**Maximum atomic spin moment and volume per atom calculated for crystals that contain vanadium**

Using VASP, the maximum atomic spin moment and volume per atom were calculated at the PBE+U level for 10 crystals that contain vanadium, and the values are summarised in the following table. The mean atomic mass given in the table is derived from the composition alone and is not a result of the calculations.

| crystal | structure | max. spin moment of an atom (μB) | volume per atom (Å³) | mean atomic mass (u) |
|---|---|---|---|---|
| VPb3O4F3 | R3 | 0.00 | 20.90 | 72 |
| Cs2V2CrO8 | Pba2 | 2.06 | 19.58 | 42 |
| BaV2AgF11 | I4/m | 1.07 | 12.85 | 37 |
| V3Mn2O8 | P6_3mc | 4.57 | 11.68 | 30 |
| VCuPO4 | P2_1/c | 2.71 | 12.47 | 30 |
| MgV4FeO8 | I-4m2 | 3.72 | 11.35 | 29 |
| V6Zn2NiO18 | P-1 | 1.77 | 11.70 | 29 |
| LiVCoO4 | Imma | 2.69 | 10.40 | 26 |
| Li4V3GaO8 | C2/m | 1.86 | 9.40 | 24 |
| Li3TiV3O8 | P2_1/c | 1.84 | 10.16 | 23 |

Of the crystals considered, VPb3O4F3 has the largest volume per atom, at 20.90 Å³, whereas Li4V3GaO8, at 9.40 Å³, has the smallest. A larger volume per atom is, on the whole, accompanied by a higher mean atomic mass. V6Zn2NiO18 and V3Mn2O8 depart from this pattern: with 11.70 Å³ against 11.68 Å³, V6Zn2NiO18 has the larger volume per atom, yet its mean atomic mass of 29 u is lower than the 30 u found for V3Mn2O8. Crystals that contain lithium, of which there are 3, show a mean volume per atom of 9.99 Å³, against 14.36 Å³ for the rest of the table.

These calculations cannot establish whether every crystal considered here can actually be synthesised. Some are known only as hypothetical structures.